# Properties of crystals that contain nitrogen: band gaps

Calculations with WC, performed in ABINIT 10.8.3, provide the band gaps of the 19 crystals that contain nitrogen shown below. The calculations start from structures previously relaxed with PBEsol. As a quantity determined by the formula, the mean atomic mass is not among the calculated results. Calculations with WC generally underestimate band gaps compared with measurement.

| crystal | structure | band gap (eV) | mean atomic mass (u) |
|---|---|---|---|
| LiCNO | R3m | 4.7 | 12.24 |
| B3P2C6N | P1 | 1.5 | 15.04 |
| NaCNO | R3m | 4.5 | 16.25 |
| Si3N4 | P6_3/m | 4.2 | 20.04 |
| MgSiN2 | I-42d | 3.4 | 20.10 |
| Al2PN | P3m1 | 0.0 | 24.74 |
| ScAl2GaN4 | P-42m | 3.0 | 28.08 |
| ScAl2GaN4 | Pm | 3.0 | 28.08 |
| Ge2SiN4 | Imma | 2.3 | 32.77 |
| YAl2GaN4 | P-42m | 1.8 | 33.58 |
| YScAlN3 | P3m1 | 0.3 | 33.81 |
| ScAlInN3 | Cm | 1.7 | 38.13 |
| Y2ScGaN4 | P4mm | 0.3 | 43.56 |
| Ga3P2N | P3m1 | 0.0 | 47.52 |
| Y2ScInN4 | P4mm | 0.4 | 49.20 |
| Nb2CN | P3m1 | 0.0 | 52.96 |
| MoN | P6_3mc | 0.0 | 54.98 |
| Zr2HfN3 | P6_3/mmc | 0.0 | 67.16 |
| TaW2Mo3N6 | P3m1 | 0.0 | 76.71 |

There is a general tendency for the mean atomic mass to be lower when the band gap is larger. The tendency does not hold for ScAlInN3 and Al2PN: ScAlInN3 has the larger band gap of the two, 1.7 eV against 0.0 eV, but its mean atomic mass, 38.13 u, is higher than that of Al2PN, 24.74 u. Taken as a group, the 3 crystals that contain silicon average 3.3 eV in band gap. The others average 1.3 eV.